## Films with (111) faces: ionisation energy, band gap and surface energy

Below are 6 films with (111) faces with their ionisation energy, band gap and surface energy. All values come from PBEsol calculations run in CP2K.

```
crystal        crystal structure    film  ionisation energy (eV)  band gap (eV)  surface energy (J/m²)
Rb2PdCl6(111)              Fm-3m   5.7 Å                     6.7          1.457                    0.1
CaCl2(111)              fluorite  15.3 Å                     7.5          5.049                    0.2
BaCl2(111)              fluorite   4.2 Å                     7.1          5.055                    0.2
SrF2(111)               fluorite  13.3 Å                     7.7          6.516                    0.4
Ca2Si(111)          antifluorite  12.4 Å                     2.8          0.710                    0.5
Cu2O(111)                  Pn-3m   7.3 Å                     5.0          0.567                    0.9
```

Sorting by band gap roughly sorts by ionisation energy too: a larger band gap mostly goes with a higher ionisation energy. An exception appears with BaCl2(111), whose band gap of 5.055 eV exceeds that of CaCl2(111) (5.049 eV). Its ionisation energy, 7.1 eV, is nevertheless lower than that of CaCl2(111), 7.5 eV. The largest band gap in the table belongs to SrF2(111) (6.516 eV), the smallest to Cu2O(111) (0.567 eV).